## Computed densities of states near the Fermi level for crystals of four elements

We calculated the densities of states near the Fermi level of 10 crystals of four elements with PBE in FLEUR, and the results are listed below. For the geometry, we relied on structures that had already been relaxed with PBEsol. Unlike the other columns, the mean atomic mass needs no calculation: it comes straight from the formula.

| crystal | DOS within 0.2 eV of the Fermi level (states/eV per atom) | mean atomic mass (u) |
|---|---|---|
| Al4Ni3Cu2Ir (P3m1) | 0.51 | 60 |
| ZrHfCN (P2/m) | 0.25 | 74 |
| NbMoBr2N2 (P-6m2) | 0.88 | 63 |
| NbAlWC (P-6m2) | 0.39 | 79 |
| NbW2Si5Ge (I4mm) | 0.21 | 75 |
| Ba2TaFeO6 (P4/mmm) | 0.25 | 61 |
| La2CuPdSi4 (Amm2) | 0.44 | 70 |
| Hf2Mo2CN3 (P-6m2) | 0.49 | 75 |
| TiCo3Rh3Mo (P-4m2) | 0.76 | 79 |
| HfV2CN2 (I4/mmm) | 0.71 | 53 |

The density of states near the Fermi level ranges from 0.21 states/eV per atom for NbW2Si5Ge up to 0.88 states/eV per atom for NbMoBr2N2. Knowing the mean atomic mass of a crystal here tells you little about its density of states near the Fermi level. On average, the density of states near the Fermi level is 0.71 states/eV per atom for the 3 crystals that contain molybdenum and 0.39 states/eV per atom for the rest.